### Degree of spin polarisation near the Fermi level and Fermi velocity of crystals that contain manganese

The degree of spin polarisation near the Fermi level and Fermi velocity given below for 12 crystals that contain manganese were obtained from revPBE calculations performed with FLEUR. All calculations used structures that had been relaxed beforehand with PBEsol. We note that the mean atomic mass follows from the composition and was not computed.

```
crystal   structure  degree of spin polarisation (%)  mean Fermi velocity (×10⁵ m/s)  mean atomic mass (u)
MnAu2        I4/mmm                                1                           8.259                   150
MnCuPt         P3m1                               35                           4.051                   105
MnNiPtRu       Pmmm                               33                           3.112                   102
MnPd         P4/mmm                               34                           5.925                    81
MnFeCoPd       Pmmm                                1                           2.588                    69
MnCrTeS        P3m1                               70                           2.710                    67
MnCo2Ge     Heusler                               98                           5.178                    61
MnGaCo2     Heusler                               74                           1.970                    61
MnZn      CsCl type                               46                           3.153                    60
Mn3Ga        I4/mmm                               50                           2.963                    59
MnNi      CsCl type                               64                           3.484                    57
MnAlFeCo      F-43m                               97                           0.963                    49
```

A similar mean atomic mass does not imply a similar degree of spin polarisation near the Fermi level: MnCo2Ge and MnZn have a mean atomic mass of 61 u and 60 u respectively, whereas their degrees of spin polarisation near the Fermi level are 98 % and 46 %. On the whole, the degree of spin polarisation near the Fermi level tends to be lower where the mean atomic mass is higher. MnCo2Ge and MnNi depart from this trend: MnCo2Ge has the higher mean atomic mass (61 u against 57 u), yet its degree of spin polarisation near the Fermi level is higher (98 % against 64 %).